# Table of density of states near the Fermi level, substitution energy and change in volume per atom for point defects in crystals that contain silicon

This table collects calculated density of states near the Fermi level, substitution energy and change in volume per atom for 7 point defects in crystals that contain silicon. The method throughout is BEEF-vdW, and the program is VASP.

| crystal | crystal structure | defect | DOS within 0.4 eV of the Fermi level (states/eV per atom) | substitution energy (eV) | change in volume (%) |
|---|---|---|---|---|---|
| HfNi2Si2 | I4/mmm | Ge-doped, cell of 45 atoms | 0.5 | 0.79 | 0.472 |
| CoSi2 | fluorite | Cr-doped, cell of 24 atoms | 0.4 | 0.68 | 0.228 |
| NiSi2 | fluorite | Pb-doped, cell of 48 atoms | 0.4 | 5.88 | 5.424 |
| Nb2Si3C5 | P3m1 | N-doped, cell of 40 atoms | 0.4 | −1.66 | −0.418 |
| AlCo2Si2 | P-3m1 | As-doped, cell of 45 atoms | 0.3 | 1.05 | 0.690 |
| PtSi | Pnma | Re-doped, cell of 32 atoms | 0.3 | 0.54 | −0.644 |
| Si4GeC2 | R3m | As-doped, cell of 42 atoms | 0.2 | 0.32 | 0.518 |

The highest substitution energy in the table belongs to Pb-doped NiSi2 (5.88 eV). The lowest substitution energy belongs to N-doped Nb2Si3C5 (−1.66 eV). The change in volume per atom and the substitution energy tend to go together here. Where the change in volume per atom is larger, the substitution energy is mostly higher as well. As-doped Si4GeC2 and Cr-doped CoSi2 show an exception. The change in volume per atom is larger for As-doped Si4GeC2 (0.518 %, against 0.228 % for Cr-doped CoSi2), yet the substitution energy of As-doped Si4GeC2 is lower: 0.32 eV against 0.68 eV.

Only neutral defects are included. Their energies are given for exchange of atoms with the pure elements.